Band gap and electron affinity of films with (100) faces that contain oxygen, calculated values

The table below gives the band gap and electron affinity of 10 films with (100) faces that contain oxygen, as calculated with HSE06@PBE in GPAW. All structures used here were first relaxed with PBEsol.

| crystal | crystal structure | film | band gap (eV) | electron affinity (eV) |
|---|---|---|---|---|
| KLaHf2O6(100) | I-42m | 11.4 Å | 5.5 | 1.55 |
| GaNO4(100) | I-4 | 4.5 Å | 5.2 | 3.96 |
| LiSiNO(100) | Pca2_1 | 10.4 Å | 5.1 | 1.92 |
| AlGaO3(100) | C2/m | 17.5 Å | 5.0 | 3.16 |
| Mg2Ge3O8(100) | – | 10 Å, Mg at the surface | 5.0 | 1.96 |
| LaTaSi2O8(100) | I-4m2 | 10.3 Å | 4.9 | 3.22 |
| YTaO4(100) | P2_1 | 10.2 Å | 4.9 | 3.12 |
| GaInO3(100) | C2/m | 12.7 Å | 3.4 | 4.54 |
| LiInO2(100) | I4_1/amd | 4.3 Å | 3.2 | 3.39 |
| ZnCdO2(100) | Pmn2_1 | 5.1 Å | 2.5 | 4.57 |

The electron affinity generally decreases as the band gap increases. Where the band gap is larger, the electron affinity is for the most part smaller. An exception is found in GaNO4(100) and YTaO4(100). The band gap of GaNO4(100) is larger (5.2 eV against 4.9 eV), but its electron affinity, at 3.96 eV, is larger than that of YTaO4(100), at 3.12 eV. With respect to band gap, LiSiNO(100) and AlGaO3(100) are almost alike, at 5.1 eV and 5.0 eV. With respect to electron affinity, they are not: 1.92 eV against 3.16 eV.